### Mean nearest-neighbour distance and formation energy for a set of crystals that contain aluminium

Values: mean nearest-neighbour distance and formation energy of 14 crystals that contain aluminium, obtained from PBE calculations run in VASP 6.6.1. Unlike the other columns, the mean atomic mass is fixed by the formula.

\begin{tabular}{lrrrr}
\hline
crystal & structure & mean nearest-neighbour distance (Å) & formation energy (eV/atom) & mean atomic mass (u) \\
\hline
Al2GaBBi4 & P3m1 & 2.6411 & 0.3448 & 121 \\
AlCuPbAs2 & Pmmm & 2.6511 & 0.1734 & 90 \\
Al2Ga4Bi3P3 & P-4m2 & 2.5262 & -0.1119 & 88 \\
AlCu2Pt & R-3m & 2.5278 & -0.4518 & 87 \\
AlSb5P6 & Pm & 2.5641 & 0.0396 & 68 \\
Al3In3Ni2 & P2/m & 2.6444 & 0.0216 & 68 \\
AlInAsP & P3m1 & 2.4577 & -0.3550 & 62 \\
Zr3TiAl3Ga & Pm & 2.8963 & -0.4360 & 59 \\
Li6AlSn5 & P3m1 & 2.9013 & -0.2408 & 55 \\
YAlCo3Si & P6/mmm & 2.4242 & -0.5684 & 53 \\
MnAl9HgMo & P-6m2 & 2.6110 & -0.0275 & 50 \\
AlNi & WC type & 2.4862 & -0.4747 & 43 \\
Al4SbPN2 & P3m1 & 2.1407 & -0.5321 & 36 \\
Al2GaPN2 & P2\_1 & 2.0029 & -0.7694 & 30 \\
\hline
\end{tabular}

The formation energy mostly rises with the mean atomic mass: a higher mean atomic mass tends to come with a higher formation energy. Compare AlCu2Pt and MnAl9HgMo: the mean atomic mass is 87 u against 50 u, so higher for AlCu2Pt, but the formation energy of AlCu2Pt, -0.4518 eV/atom, is lower than the -0.0275 eV/atom of MnAl9HgMo. The highest formation energy belongs to Al2GaBBi4 (0.3448 eV/atom), the lowest to Al2GaPN2 (-0.7694 eV/atom). Such calculations cannot tell whether each of these crystals can be made. Some exist only on paper.